Below are 21 crystals of space group Cmc2_1. For each, the table gives band gap and mean nearest-neighbour distance, calculated with LDA in VASP.

| crystal | band gap (eV) | mean nearest-neighbour distance (Å) |
|---|---|---|
| Li2SiO3 | 5.38 | 1.7085 |
| LiSi2N3 | 4.97 | 1.7614 |
| Al2BN3 | 4.61 | 1.6816 |
| Na2SiO3 | 4.00 | 1.8286 |
| LaTaO4 | 3.26 | 2.0084 |
| MgZrTiO5 | 3.26 | 1.9326 |
| Na2GeO3 | 3.11 | 1.9078 |
| MgTiSnO5 | 3.02 | 1.9300 |
| LaSbO4 | 2.43 | 2.0281 |
| GaInS3 | 1.65 | 2.3152 |
| GaInO3 | 1.54 | 1.9077 |
| CsHgSbS3 | 1.17 | 2.6285 |
| Si3GeC2 | 1.07 | 1.9805 |
| CsHgSbSe3 | 0.81 | 2.7763 |
| Ba2InSbSe5 | 0.65 | 2.7606 |
| Ba2YGaTe5 | 0.25 | 2.9079 |
| Si2Ge3Sn | 0.15 | 2.4251 |
| MoP2 | 0.00 | 2.2578 |
| WP2 | 0.00 | 2.2590 |
| TiNbMn2Fe2 | 0.00 | 2.4065 |
| TiNbMn3Fe | 0.00 | 2.4116 |

As a rule, a larger band gap goes with a smaller mean nearest-neighbour distance. Some crystals may not follow it. Not every crystal fits. CsHgSbS3 has a larger band gap than MoP2 (1.17 eV against 0.00 eV), but a larger mean nearest-neighbour distance (2.6285 Å against 2.2578 Å). Another case goes against the trend. Compare CsHgSbSe3 with WP2. For band gap, CsHgSbSe3 leads with 0.81 eV, while WP2 has 0.00 eV. For mean nearest-neighbour distance, the order does not follow: CsHgSbSe3 has 2.7763 Å, WP2 has 2.2590 Å, so the value for CsHgSbSe3 is larger. Compare the two ends. Ba2YGaTe5 shows the largest mean nearest-neighbour distance, 2.9079 Å. Al2BN3 shows the smallest mean nearest-neighbour distance, 1.6816 Å.